For 12 crystals with the cubic Laves structure, the table gives formation energy, mean nearest-neighbour distance, density and density of states near the Fermi level. The values come from PBE calculations that I run in Quantum ESPRESSO.

| crystal | formation energy (eV/atom) | mean nearest-neighbour distance (Å) | density (g/cm³) | DOS within 0.2 eV of the Fermi level (states/eV per atom) |
|---|---|---|---|---|
| YPt2 | -1.0896 | 2.875 | 14.0 | 0.6 |
| LaRh2 | -0.6746 | 2.881 | 10.0 | 0.5 |
| LuAl2 | -0.4719 | 2.894 | 6.6 | 0.6 |
| CaIr2 | -0.4409 | 2.833 | 13.0 | 1.0 |
| TiCo2 | -0.2828 | 2.491 | 7.4 | 1.3 |
| TaCo2 | -0.1966 | 2.512 | 13.1 | 1.4 |
| TaV2 | -0.1136 | 2.666 | 10.4 | 1.3 |
| BaRh2 | -0.0901 | 2.966 | 9.1 | 1.3 |
| V2W | -0.0493 | 2.615 | 11.1 | 0.5 |
| FeNi2 | 0.0967 | 2.451 | 8.2 | 1.3 |
| Hf2Ta | 0.5538 | 2.981 | 14.1 | 2.1 |
| Au2P | 0.6216 | 2.891 | 12.2 | 0.3 |

FeNi2 has the smallest mean nearest-neighbour distance, 2.451 Å, and Hf2Ta the largest, 2.981 Å. I see no clear relation between the mean nearest-neighbour distance and the density in this table. LaRh2 has a density of 10.0 g/cm³ and LuAl2 one of 6.6 g/cm³, although their mean nearest-neighbour distance is almost the same (2.881 Å and 2.894 Å).